## Bismuth-doped crystals that contain tellurium and their calculated substitution energy, distance to the site's neighbours and maximum gap near the Fermi level

For 6 bismuth-doped crystals that contain tellurium, the substitution energy, distance to the site's neighbours and maximum gap near the Fermi level given here were obtained from r2SCAN+D3(BJ) calculations carried out with VASP.

| crystal | crystal structure | defect | substitution energy (eV) | mean distance to neighbours (Å) | max. gap near the Fermi level (eV) |
|---|---|---|---|---|---|
| GaInTeSe | R3m | Bi-doped, cell of 28 atoms | 1.452 | 2.6884 | 0.65 |
| W3MoTe8 | Pmm2 | Bi-doped, cell of 24 atoms | 1.552 | 2.8603 | 0.60 |
| As2Te3 | P-1 | Bi-doped, cell of 50 atoms | −0.531 | 2.9954 | 0.58 |
| Mo2TeSeS2 | P3m1 | Bi-doped, cell of 24 atoms | 1.281 | 2.8678 | 0.47 |
| Sb2Te3 | R-3m | Bi-doped, cell of 35 atoms | 0.505 | 3.0342 | 0.22 |
| Sb2Te2Se | R-3m | Bi-doped, cell of 35 atoms | −0.351 | 3.0456 | 0.22 |

At one end of the range stands Bi-doped W3MoTe8, whose substitution energy of 1.552 eV is the highest in the table, and at the other end Bi-doped As2Te3, with −0.531 eV. The distance to the site's neighbours and the substitution energy tend to move in opposite directions: where the distance to the site's neighbours is larger, the substitution energy is mostly lower. Bi-doped W3MoTe8 and Bi-doped GaInTeSe go against this: Bi-doped W3MoTe8 has the larger distance to the site's neighbours of the two (2.8603 Å against 2.6884 Å), yet its substitution energy is higher (1.552 eV against 1.452 eV).

All defects considered here are neutral, with energies given for atoms exchanged with the pure elements.